Below are 11 crystals that contain oxygen, each with its mean nearest-neighbour distance, elastic constant C13 and Young's modulus as calculated with MACE-MPA-0+D3(BJ) in MACE.

\begin{tabular}{lrrr}
\hline
crystal & mean nearest-neighbour distance (Å) & C13 (GPa) & Young's modulus (GPa) \\
\hline
LaSc2RuO6 (R3) & 2.07 & 99.62 & 114.96 \\
NaNbO3 (P4/mbm) & 2.10 & 70.39 & 239.89 \\
MgSn5O6 (P4mm) & 2.18 & 29.31 & 51.23 \\
BaHfSb2O8 (P-3m1) & 1.98 & 31.12 & 48.19 \\
Ba2CaTi3O9 (P-3m1) & 2.14 & 103.71 & 268.37 \\
Al4AsP3O16 (I-4) & 1.61 & 13.69 & 45.24 \\
Ce2AlGaO6 (R-3) & 2.01 & 97.34 & 204.80 \\
Lu2GaInO6 (R3) & 2.07 & 108.31 & 178.65 \\
YIO (P4/nmm) & 2.62 & 11.11 & 47.16 \\
MgZn5O6 (R3) & 1.98 & 102.36 & 108.84 \\
Sr3Si6N2O12 (P-3) & 1.77 & 31.58 & 101.84 \\
\hline
\end{tabular}

The Young's modulus ranges from 45.24 GPa for Al4AsP3O16 up to 268.37 GPa for Ba2CaTi3O9. Crystals with a higher elastic constant C13 mostly have a higher Young's modulus too.

MgZn5O6 and NaNbO3 go against this. MgZn5O6 has the higher elastic constant C13, 102.36 GPa to 70.39 GPa, while its Young's modulus of 108.84 GPa is lower than the 239.89 GPa of NaNbO3. Same elastic constant C13 within a small margin, 103.71 GPa for Ba2CaTi3O9 and 102.36 GPa for MgZn5O6, but a clear gap in Young's modulus: 268.37 GPa and 108.84 GPa.